This table summarises the formation energy and density of states near the Fermi level of 9 crystals of space group F-43m. The values are not measured but were calculated with PBE in CP2K 2026.2. Unlike the other quantities, the mean atomic mass is not calculated but derived from the chemical formula.

| crystal | formation energy (eV/atom) | DOS within 0.2 eV of the Fermi level (states/eV per atom) | mean atomic mass (u) |
|---|---|---|---|
| SrCaHfBiO6 | −2.4073 | 0.2 | 61.1 |
| TiAlAgRu | −0.3155 | 0.7 | 70.9 |
| ScTaV4 | 0.1180 | 2.3 | 71.6 |
| YMgScOs | −0.1202 | 0.7 | 87.1 |
| MnAlPtSn | −0.0272 | 0.4 | 98.9 |
| HfRu5 | 0.1208 | 1.7 | 114.0 |
| SrTiNbSnO6 | −2.5273 | 0.3 | 44.3 |
| TiRh4W | 0.0147 | 1.6 | 107.2 |
| LiMgHgPd | −0.4408 | 0.4 | 84.6 |

The density of states near the Fermi level is highest for ScTaV4, at 2.3 states/eV per atom, and lowest for SrCaHfBiO6, at 0.2 states/eV per atom. A higher density of states near the Fermi level is, for the most part, accompanied by a higher formation energy. TiAlAgRu departs from this tendency. Its density of states near the Fermi level is higher than that of MnAlPtSn (0.7 states/eV per atom against 0.4 states/eV per atom), yet its formation energy is lower (−0.3155 eV/atom against −0.0272 eV/atom).